### Computed elastic constant C12 and Young's modulus across crystals of space group P3m1

For 11 crystals of space group P3m1, we calculated the elastic constant C12 and Young's modulus using MACE-MPA-0 as implemented in MACE 0.3.16, and the results are collected here.

```
crystal,C12 (GPa),Young's modulus (GPa)
NbCrWN3,245.07,376
NbSiN2,191.25,266
Ta3Nb3CN2,174.35,214
ZrTaNbO6,194.90,206
AlCuIr,114.68,178
Al3FePt4,133.01,138
LaNdO3,118.51,102
Si11Pb,49.01,94
ZnCd2CuO4,87.57,57
CdCu3O4,106.32,40
Mg2Mn4SeS5,41.74,40
```

The Young's modulus and the elastic constant C12 broadly rise together: where the Young's modulus is higher, the elastic constant C12 is mostly higher. Si11Pb and CdCu3O4 go against this trend: Si11Pb has the higher Young's modulus of the two (94 GPa against 40 GPa), yet its elastic constant C12 is lower (49.01 GPa against 106.32 GPa). The mean Young's modulus comes to 285 GPa across the 3 crystals that contain nitrogen, and to 107 GPa across the others.

The calculations say nothing about whether each of these crystals can be made, and a few are so far only on paper.